Given below: electron affinity, band gap and ionisation energy of 10 single layers. All values were calculated with PBE+D3(BJ), using Quantum ESPRESSO. Structures: relaxed with PBEsol before these calculations.

| crystal | electron affinity (eV) | band gap (eV) | ionisation energy (eV) |
|---|---|---|---|
| GeSnS4 | 5.5 | 1.008 | 6.47 |
| CuTe2Cl | 4.1 | 0.894 | 4.99 |
| CuTe2I | 4.1 | 0.941 | 5.05 |
| CuTe2Br | 4.1 | 0.924 | 5.04 |
| As2S3 | 4.4 | 1.058 | 5.43 |
| As2Se3 | 4.3 | 0.763 | 5.09 |
| GeSnSe4 | 5.5 | 0.260 | 5.72 |
| InS | 4.4 | 1.968 | 6.40 |
| GeSnSe2S2 | 5.6 | 0.455 | 6.02 |
| InTe | 3.8 | 1.662 | 5.45 |

GeSnSe2S2 has the largest electron affinity in the table, 5.6 eV, and InTe the smallest, 3.8 eV. In most cases, the crystal with the higher ionisation energy also has the larger electron affinity. Counterexample: InS and GeSnSe4. Ionisation energy: 6.40 eV and 5.72 eV. Electron affinity: 4.4 eV and 5.5 eV. So InS has the higher ionisation energy and yet the smaller electron affinity. Of the crystals, 3 contain germanium. Their mean electron affinity is 5.5 eV, against 4.2 eV for the others.